Crystals of two elements: density of states near the Fermi level and Fermi velocity

Listed below are 10 crystals of two elements with their density of states near the Fermi level and Fermi velocity. The values were calculated in Quantum ESPRESSO 7.5 at the PBEsol level. All crystals were taken in structures that had already been relaxed with PBE. Unlike the other columns, the mean atomic mass followed directly from the chemical formula.

```
crystal	mean atomic mass (u)	DOS within 0.2 eV of the Fermi level (states/eV per atom)	mean Fermi velocity (×10⁵ m/s)
SiPb (rock salt)	118	0.588	13.3
NbW2 (Fmmm)	154	0.459	7.8
Al3Ni (I4/mmm)	35	0.502	6.9
AgMo (Cmmm)	102	0.719	5.4
CoAg (P-3m1)	83	0.594	4.9
TaV (Cmmm)	116	1.712	4.0
MnPt3 (Cu3Au type)	160	0.817	3.9
CoCu (P4/nmm)	61	0.867	3.5
NiMo2 (fluorite)	84	1.337	3.4
NiRu (P4/nmm)	80	1.367	3.3
```

Where the Fermi velocity was higher, the density of states near the Fermi level was usually lower. The tendency did not hold for TaV and CoCu. TaV had a Fermi velocity of 4.0 ×10⁵ m/s and a density of states near the Fermi level of 1.712 states/eV per atom, while CoCu had 3.5 ×10⁵ m/s and 0.867 states/eV per atom, so the higher Fermi velocity came with the higher density of states near the Fermi level.